Calculations with PET-MAD-S 1.6 in UPET 0.3.1 gave the formation energy and transverse speed of sound shown below for 13 crystals of space group I-42d.

```
crystal	formation energy (eV/atom)	transverse speed of sound (km/s)
CdPbAs2	-0.06	1.730
GaAgSe2	-0.54	1.754
CdPbP2	0.01	1.961
CdSnAs2	-0.20	1.982
CdGeAs2	-0.15	2.321
CdSiAs2	-0.20	2.600
ZnGeAs2	-0.23	2.716
GaCuS2	-0.74	2.749
ScInN2	-0.98	3.072
Hf2SiN4	-1.63	3.399
SiPbC2	0.63	3.625
Zr2SiN4	-1.58	4.095
GeSiC2	0.00	5.955
```

For these crystals, the transverse speed of sound is not a useful indicator of the formation energy.